Density, mean nearest-neighbour distance and band gap of crystals of space group I-42m

Here are 7 crystals of space group I-42m, and for each one we've got the density, mean nearest-neighbour distance and band gap, computed with PBE+D3(BJ) using SIESTA.

```
crystal    density (g/cm³)  mean nearest-neighbour distance (Å)  band gap (eV)
ZnIn2Te4             5.658                               2.7460          0.648
Hg4Te3Se             8.021                               2.7209          0.000
Hg4Te3S              7.995                               2.6502          0.000
ZnIn2Se4             5.342                               2.5448          0.846
SrLi2SnS4            3.306                               2.5175          2.291
ZnGa2Se4             5.126                               2.4663          1.079
AlGa2InP4            3.859                               2.3920          1.501
```

There's a general trend here: the larger the mean nearest-neighbour distance, the higher the density, more or less. One exception is ZnIn2Te4 against Hg4Te3Se: ZnIn2Te4 has the larger mean nearest-neighbour distance (2.7460 Å versus 2.7209 Å), but its density is lower, 5.658 g/cm³ versus 8.021 g/cm³.